**Maximum zone-centre phonon frequency without LO shift and shear modulus of crystals that contain gallium**

This table covers 9 crystals that contain gallium. It shows the maximum zone-centre phonon frequency without LO shift and shear modulus of each. The values were computed with SevenNet-0, using SevenNet 0.13.0.

```
crystal               max. phonon at Γ, no LO shift (cm⁻¹)  shear modulus (GPa)
Al2Ga3InSb6 (P3m1)                                  278.67                   15
LiGaSeS (I2_12_12_1)                                295.44                   17
Al2GaNi2 (P3m1)                                     306.69                   39
LiGaS2 (I-42d)                                      324.58                   20
AlGa3Sb2P2 (Pmm2)                                   365.12                   20
AlGaIn2S6 (P-6m2)                                   383.83                   20
Al4Ga2As4PN (C222)                                  399.87                   27
GaCuO2 (R3m)                                        556.40                   21
YGa2InN4 (P-42m)                                    571.12                   47
```

The maximum zone-centre phonon frequency without LO shift ranges from 278.67 cm⁻¹ to 571.12 cm⁻¹. The low end is Al2Ga3InSb6. The high end is YGa2InN4. The maximum zone-centre phonon frequency without LO shift mostly grows with the shear modulus. A few crystals may break this pattern. Al2GaNi2 and AlGaIn2S6 go against this tendency. Al2GaNi2 has the higher shear modulus, 39 GPa against 20 GPa. Yet its maximum zone-centre phonon frequency without LO shift is lower, 306.69 cm⁻¹ against 383.83 cm⁻¹.